## Point defects in crystals that contain iron: maximum shift of a host atom, density of states near the Fermi level, defect formation energy and maximum atomic spin moment

The table lists the maximum shift of a host atom, density of states near the Fermi level, defect formation energy and maximum atomic spin moment of 6 point defects in crystals that contain iron. All values were calculated with rVV10 in the unnamed code.

| crystal | crystal structure | defect | max. shift of a host atom (Å) | DOS within 0.4 eV of the Fermi level (states/eV per atom) | defect formation energy (eV) | max. spin moment of an atom (μB) |
|---|---|---|---|---|---|---|
| MnFePd6 | Fm-3m | Pd vacancy, cell of 31 atoms | 0.071 | 0.865 | 1.5 | 3.95 |
| Mg2FeBr5Cl | P3m1 | Mg vacancy (next to 6 Br), cell of 35 atoms | 0.087 | 0.525 | 5.7 | 3.53 |
| FeI2 | CdI2 type | Fe vacancy, cell of 26 atoms | 0.186 | 0.991 | -0.4 | 3.48 |
| Cr2FeAuTe6 | R3 | Cr vacancy (7-fold site), cell of 29 atoms | 1.132 | 0.729 | 0.4 | 2.95 |
| FeTe | P4/nmm | Fe interstitial, cell of 33 atoms | 0.147 | 0.753 | 0.5 | 2.25 |
| NbFeS4 | P-6m2 | H interstitial, cell of 25 atoms | 0.140 | 0.657 | 1.5 | 1.73 |

The Mg vacancy in Mg2FeBr5Cl has the highest defect formation energy in the table, 5.7 eV. The Fe vacancy in FeI2 has the lowest, -0.4 eV. The defect formation energy tends to fall as the maximum shift of a host atom rises. When the maximum shift of a host atom is larger, the defect formation energy is mostly lower. The Mg vacancy in Mg2FeBr5Cl and the Pd vacancy in MnFePd6 break the pattern. The maximum shift of a host atom is 0.087 Å for the Mg vacancy in Mg2FeBr5Cl and 0.071 Å for the Pd vacancy in MnFePd6. The defect formation energy is 5.7 eV for the Mg vacancy in Mg2FeBr5Cl and 1.5 eV for the Pd vacancy in MnFePd6, so that of the Mg vacancy in Mg2FeBr5Cl is higher.

The energies are for neutral defects. Atoms are taken from or given to the pure elements.